The following table lists 7 crystals that contain barium together with their minimum direct gaps, values that were obtained from HSE06 calculations carried out in Quantum ESPRESSO. Before these calculations were carried out, the crystal structures had been relaxed with a different method, PBEsol. The mean atomic mass requires no calculation, since it is fixed by the chemical formula alone.

| crystal | minimum direct gap (eV) | mean atomic mass (u) |
|---|---|---|
| Ba2HfTiO6 (Amm2) | 4.384 | 59.7 |
| BaH2 (Pnma) | 4.379 | 46.4 |
| BaO2 (Cmcm) | 4.173 | 56.4 |
| BaTiO3 (Pm) | 3.709 | 46.6 |
| BaO2 (I4/mmm) | 3.754 | 56.4 |
| BaS (rock salt) | 3.174 | 84.7 |
| BaZnFeH6 (F-43m) | 2.588 | 29.4 |

For the crystals considered here, knowing the minimum direct gap says little about the mean atomic mass, as no consistent relation between them can be seen. The mean minimum direct gap is 4.005 eV among the 4 crystals that contain oxygen and 3.380 eV among those that do not. Of all the crystals listed, Ba2HfTiO6 shows the largest minimum direct gap (4.384 eV), while the smallest minimum direct gap belongs to BaZnFeH6 (2.588 eV).